# Calculated density, lattice parameter a and net spin moment per atom of crystals of space group P3m1 that contain tellurium

This table gives the density, lattice parameter a and net spin moment per atom of 7 crystals of space group P3m1 that contain tellurium as calculated with rev-vdW-DF2 in VASP 6.6.1.

\begin{tabular}{lrrr}
\hline
crystal & density (g/cm³) & a (Å) & net moment per atom (μB) \\
\hline
Sc2MnGeTe5 & 5.700 & 4.1205 & 0.5 \\
Re4Te7Se & 9.422 & 3.6312 & 0.1 \\
V2WMoTe8 & 7.691 & 3.5585 & 0.1 \\
Re2W2Te7Se & 9.553 & 3.5409 & 0.1 \\
VMoTe2Se2 & 6.850 & 3.4352 & 0.1 \\
VGe2SbTe5 & 6.355 & 4.1598 & 0.2 \\
Lu2MnGeTe5 & 7.014 & 4.2136 & 0.6 \\
\hline
\end{tabular}

The largest lattice parameter a in this set belongs to Lu2MnGeTe5 (4.2136 Å) and the smallest to VMoTe2Se2 (3.4352 Å). The net spin moment per atom and the lattice parameter a move mostly in the same direction: a larger net spin moment per atom usually goes with a larger lattice parameter a. Sc2MnGeTe5 and VGe2SbTe5 go against this tendency: Sc2MnGeTe5 has the larger net spin moment per atom (0.5 μB against 0.2 μB), yet its lattice parameter a is smaller, 4.1205 Å against 4.1598 Å.